**Comparing crystals of two elements by density and Fermi velocity**

The table below lists the density and Fermi velocity of 12 crystals of two elements, all calculated with PBE+D3 in CP2K 2026.2.

| crystal | density (g/cm³) | mean Fermi velocity (×10⁵ m/s) |
|---|---|---|
| PbBi (WC type) | 11.0 | 11.79 |
| PbBi (P4/mmm) | 10.8 | 11.90 |
| PbBi (CsCl type) | 10.8 | 11.77 |
| CuBi (NiAs type) | 10.5 | 8.68 |
| GaAg (WC type) | 8.7 | 11.68 |
| AgSb (WC type) | 8.3 | 11.55 |
| SrTl (CsCl type) | 7.1 | 7.90 |
| LaZn2 (P6/mmm) | 6.7 | 3.98 |
| LaS (rock salt) | 5.7 | 8.52 |
| BaSi2 (P6/mmm) | 4.4 | 5.54 |
| Li3In (Fm-3m) | 3.2 | 8.69 |
| NaSb (zinc blende) | 3.0 | 3.26 |

PbBi (WC type) has the highest density in the table, 11.0 g/cm³, and NaSb the lowest density, 3.0 g/cm³. Where the Fermi velocity is higher, the density is usually higher as well. The trend is not without exceptions. The Fermi velocity of Li3In is higher than that of SrTl, 8.69 ×10⁵ m/s compared with 7.90 ×10⁵ m/s, but the density of Li3In is lower: 3.2 g/cm³ against 7.1 g/cm³. CuBi (8.68 ×10⁵ m/s) and Li3In (8.69 ×10⁵ m/s) are a near match in Fermi velocity. In density, however, they stand well apart, at 10.5 g/cm³ and 3.2 g/cm³. Averaged over the 4 crystals that contain bismuth, the density is 10.8 g/cm³. For the others, it is 5.9 g/cm³.